Comparison of minimum optical phonon frequency, elastic constant C12, band gap and density of states near the Fermi level across crystals of space group P-3m1

For 8 crystals of space group P-3m1, the minimum optical phonon frequency, elastic constant C12, band gap and density of states near the Fermi level were calculated with PBE in SIESTA. The results follow.

```
crystal   min. optical phonon at Γ (cm⁻¹)  C12 (GPa)  band gap (eV)  DOS within 0.2 eV of the Fermi level (states/eV per atom)
ZnPtGe2                                62      73.67          0.000                                                        0.4
ReMoP2                                 81     145.82          0.000                                                        0.5
TaNbC2                                 82     134.25          0.000                                                        0.4
ZnGa2Pt                                91      79.93          0.000                                                        0.4
Hf2TiCN2                              114     133.85          0.000                                                        0.3
Ta2Mo                                 121     187.20          0.000                                                        1.0
TaMoC2                                139     141.21          0.000                                                        0.6
ScTaS2                                171     101.44          0.000                                                        0.3
```

The elastic constant C12 and the density of states near the Fermi level broadly increase together across the table. An exception is Hf2TiCN2. With a higher elastic constant C12 than ZnPtGe2 (133.85 GPa and 73.67 GPa), it has the lower density of states near the Fermi level (0.3 states/eV per atom and 0.4 states/eV per atom). Averaged over the 3 crystals that contain molybdenum, the elastic constant C12 is 158.08 GPa. The remaining crystals average 104.63 GPa. Measured band gaps are usually larger than those obtained with PBE.